For 8 crystals that contain manganese, the following table gives the degrees of spin polarisation near the Fermi level as calculated with LDA in Quantum ESPRESSO. The atomic positions and cell shapes were relaxed in advance, using PBEsol. We did not calculate the mean atomic mass. It is simply worked out from the chemical formula.

```
crystal             degree of spin polarisation (%)  mean atomic mass (u)
Mn2NiPdSb2 (R3m)                               90.0                  86.4
MnFeNiPt (P4mm)                                25.7                  91.1
NbMnAs2 (P-3m1)                                17.8                  74.4
MnCoB2 (Pmn2_1)                                42.0                  33.9
Mn2Sb (P4/nmm)                                  6.4                  77.2
La2MnGa6 (Fm-3m)                                7.7                  83.5
La2MnFeSi2 (P-4m2)                             39.1                  74.1
MnCo (CsCl type)                               81.4                  56.9
```

Looking down the degree of spin polarisation near the Fermi level column, the largest value belongs to Mn2NiPdSb2 (90.0 %) and the smallest to Mn2Sb (6.4 %). The degree of spin polarisation near the Fermi level does not follow the mean atomic mass in any obvious way across this set of crystals.